# A table of point defects in crystals that contain silicon and their gap between filled and empty levels and maximum atomic spin moment

VASP was used to compute the gap between filled and empty levels and maximum atomic spin moment of 6 point defects in crystals that contain silicon with PBEsol0. The table collects the results. Before these calculations, the structures had been relaxed with r2SCAN.

| crystal | crystal structure | defect | gap between filled and empty levels (eV) | max. spin moment of an atom (μB) |
|---|---|---|---|---|
| SiGe2 | C2/m | 12.5% Mn | 0.00 | 3.899 |
| CdSiP2 | I-42d | V-doped, cell of 40 atoms | 1.92 | 2.478 |
| Si7Ge | P-4m2 | Co-doped, cell of 32 atoms | 0.00 | 1.404 |
| Si3Ge3N8 | C2 | Nb-doped, cell of 28 atoms | 2.15 | 0.710 |
| Si3N4 | I-43d | Si vacancy, cell of 27 atoms | 2.11 | 0.529 |
| Si3Sn3N8 | P-6 | C-doped, cell of 28 atoms | 2.92 | 0.395 |

Sort the crystals by maximum atomic spin moment, and the gap between filled and empty levels mostly falls as you go. The tendency does not hold for V-doped CdSiP2 and Co-doped Si7Ge. With 2.478 μB against 1.404 μB, V-doped CdSiP2 has the larger maximum atomic spin moment, but with 1.92 eV against 0.00 eV, its gap between filled and empty levels is larger. On average, the maximum atomic spin moment is 0.545 μB for the 3 crystals that contain nitrogen, and 2.594 μB for the others.